## The defect formation energy and density of states near the Fermi level of point defects in crystals that contain copper, as calculated

For 19 point defects in crystals that contain copper, I calculated the defect formation energy and density of states near the Fermi level with PBE in GPAW, and the results are in the table below.

\begin{tabular}{lrrrr}
\hline
crystal & crystal structure & defect & defect formation energy (eV) & DOS within 0.4 eV of the Fermi level (states/eV per atom) \\
\hline
CuSnPF & P4/mmm & P vacancy, cell of 31 atoms & 0.98 & 0.18 \\
Al5CuWMo & Cmmm & N interstitial, +1.5\% biaxial strain in the (110) plane, cell of 33 atoms & 0.67 & 0.22 \\
Cu3P & P-3c1 & Cu-on-P antisite, cell of 24 atoms & 0.46 & 0.25 \\
Al2Cu & CdI2 type & Cu-on-Al antisite, cell of 27 atoms & -0.08 & 0.30 \\
Al3Cu2 & P-3m1 & Cu vacancy, cell of 29 atoms & 0.18 & 0.30 \\
CuAu & P4/mmm & Au-on-Cu antisite, cell of 32 atoms & 0.28 & 0.30 \\
InCuAu2 & P4/mmm & In-on-Au antisite, +1\% biaxial strain in the (001) plane, cell of 32 atoms & 0.54 & 0.30 \\
Al3CuAg2 & P3m1 & Cu-on-Al antisite (next to 3 Ag and 9 Al), cell of 24 atoms & 0.08 & 0.32 \\
SrCu5 & P6/mmm & Sr vacancy, +3\% biaxial strain in the (0001) plane, cell of 35 atoms & 2.39 & 0.37 \\
CuAuSn2 & R3 & Cu vacancy (site 1 of 3), cell of 23 atoms & 0.23 & 0.38 \\
Al7Cu & Cmmm & Al vacancy (next to 11 Al and 1 Cu), cell of 31 atoms & 0.58 & 0.39 \\
Al4CuRh & I422 & Al vacancy, cell of 23 atoms & 1.54 & 0.42 \\
MnCuAs & P4/nmm & As vacancy, cell of 23 atoms & 1.86 & 0.44 \\
Cu4O3 & I4\_1/amd & O vacancy (site 1 of 2), cell of 27 atoms & 0.76 & 0.46 \\
CuTe2 & Pa-3 & Cu-on-Te antisite, cell of 24 atoms & 0.80 & 0.54 \\
Hf2Al3Cu & R-3m & Al-on-Cu antisite, cell of 24 atoms & -0.29 & 0.57 \\
CuPt & P4/mmm & H interstitial, cell of 25 atoms & 0.45 & 0.69 \\
TaCu & R-3m & Ta vacancy, cell of 31 atoms & 2.23 & 0.77 \\
TiCu & WC type & Ti-on-Cu antisite, cell of 36 atoms & -0.64 & 1.04 \\
\hline
\end{tabular}

Of all the crystals here, the Sr vacancy in SrCu5 has the highest defect formation energy (2.39 eV) and the Ti-on-Cu antisite in TiCu the lowest (-0.64 eV). For these crystals, the defect formation energy does not follow the density of states near the Fermi level in any obvious way. All defects here are neutral. Their energies refer to atoms exchanged with the pure elements.